## Results: density, formation energy and lattice parameter a for crystals of space group P-6 that contain palladium

I ran PBEsol calculations in VASP for 13 crystals of space group P-6 that contain palladium and collected their density, formation energy and lattice parameter a in the table below. Mean atomic mass is taken from the formula and is not an output of the runs.

```
crystal	mean atomic mass (u)	density (g/cm³)	formation energy (eV/atom)	a (Å)
Pd3W3SiGe2	116.0	13.05	-0.06	6.2285
Pd3W3Si2Ge	111.1	12.79	-0.15	6.2133
TlPd6BBi	118.1	12.47	-0.20	7.1609
InPd6BBi	108.1	11.63	-0.30	7.1236
Pd3Ru3Si2Ge	83.5	9.91	-0.36	6.3244
AlPd6BBi	98.4	11.13	-0.41	7.0046
Co3Pd3Si2Ge	69.4	9.20	-0.48	6.0271
Pd3Ir3Si2Ge	113.9	13.27	-0.49	6.3432
Ni3Pd3Si2Ge	69.3	9.14	-0.64	6.1498
Pd4SiGe	87.7	10.16	-0.67	6.5637
Y3Al3Ni2Pd	63.5	5.80	-0.71	6.9602
Pd6Si2Ge	85.3	9.99	-0.71	6.5403
Y3Al3NiPd2	68.8	6.07	-0.78	7.1637
```

As a rule in this table, a higher formation energy goes together with a higher mean atomic mass. I note Pd3Ru3Si2Ge against Pd3Ir3Si2Ge as an exception: the formation energy is -0.36 eV/atom vs. -0.49 eV/atom, so the formation energy of Pd3Ru3Si2Ge is higher, while its mean atomic mass, 83.5 u, is lower than the 113.9 u I get for Pd3Ir3Si2Ge.